The table below lists the maximum shift of a host atom and outward shift of the neighbours of 13 point defects in crystals that contain chromium, calculated with PET-OMat-S in UPET.

\begin{tabular}{lrrrr}
\hline
crystal & crystal structure & defect & max. shift of a host atom (Å) & mean outward shift of neighbours (Å) \\
\hline
TaCr3Ag2S8 & R-3m & S vacancy (next to 1 Ag and 3 Cr), cell of 27 atoms & 1.70 & -0.408 \\
Cr2TeSe & P-3m1 & Se-on-Te antisite, cell of 32 atoms & 0.10 & -0.096 \\
Cr2AlC & P6\_3/mmc & Cr vacancy, cell of 31 atoms & 0.08 & -0.071 \\
CrSi2 & P6\_222 & Si vacancy, cell of 26 atoms & 0.16 & -0.029 \\
CrAlMoC & P6\_3mc & Al-on-Mo antisite, cell of 32 atoms & 0.03 & -0.003 \\
NbCrN & P4/nmm & Cr vacancy, cell of 23 atoms & 0.04 & 0.033 \\
Ti2CrN3 & P-3m1 & N vacancy (next to 3 Cr and 3 Ti), cell of 23 atoms & 0.06 & 0.040 \\
CaCrO4 & I4\_1/amd & Ca vacancy, cell of 35 atoms & 0.08 & 0.058 \\
CrN & I4/mmm & Cr vacancy, cell of 31 atoms & 0.08 & 0.067 \\
Ti4Cr2CN & P-3m1 & C vacancy, cell of 31 atoms & 0.07 & 0.068 \\
Cr2FeO4 & spinel & Fe vacancy, cell of 27 atoms & 0.09 & 0.087 \\
NbCrC2 & R-3m & C vacancy, cell of 27 atoms & 0.23 & 0.147 \\
NaCrN2 & I-42d & Na-on-Cr antisite, cell of 32 atoms & 0.51 & 0.457 \\
\hline
\end{tabular}

The maximum shift of a host atom does not follow the outward shift of the neighbours in any clear way here. The maximum shift of a host atom is largest for the S vacancy in TaCr3Ag2S8 and smallest for the Al-on-Mo antisite in CrAlMoC, with values of 1.70 Å and 0.03 Å.